## Crystals that contain germanium: mean nearest-neighbour distance and density

Listed below are 16 crystals that contain germanium together with their mean nearest-neighbour distance and density. These values were obtained from calculations with PET-MAD-S 1.6 performed in UPET 0.3.1. The mean atomic mass given in the table was not a result of the calculations but followed directly from the chemical formula.

```
crystal	mean nearest-neighbour distance (Å)	density (g/cm³)	mean atomic mass (u)
Si3Ge3N8 (C2)	1.7576	4.7	29.59
GeC (R-3m)	1.7778	5.8	42.32
SiGeO4 (Pnc2)	1.7795	5.4	27.45
Si7GeC8 (P3m1)	1.8915	3.6	22.83
Si2GeC (Pmm2)	2.0774	3.8	35.20
Ge3C (P3m1)	2.1244	5.6	57.48
ZnCu2GeS4 (Ama2)	2.2532	4.3	49.17
GeSeS (Cc)	2.2785	3.9	61.22
ZnGeP2 (R3m)	2.3141	4.1	49.99
SiGe4 (C2/m)	2.4155	4.7	63.72
GePb2C (R3m)	2.4271	8.2	124.76
Ta2SiGe (Pmmm)	2.5923	11.8	115.65
TaGe2Sb (R3m)	2.6338	8.9	111.99
NbW2Ge6 (C222)	2.6419	10.8	99.60
V3GeTe5Se (Fmm2)	2.7144	7.4	94.24
Ge4Te3Se (C2/m)	2.9090	6.1	94.04
```

The mean nearest-neighbour distance ranged from 1.7576 Å for Si3Ge3N8 to 2.9090 Å for Ge4Te3Se. In most cases, a larger mean nearest-neighbour distance was accompanied by a higher mean atomic mass. A comparison of Ge4Te3Se and GePb2C gave a contrary result: Ge4Te3Se had a larger mean nearest-neighbour distance (2.9090 Å, against 2.4271 Å for GePb2C), but its mean atomic mass was lower (94.04 u, against 124.76 u). For SiGe4 and GePb2C, the mean nearest-neighbour distance nearly coincided (2.4155 Å against 2.4271 Å), but the mean atomic mass did not (63.72 u against 124.76 u).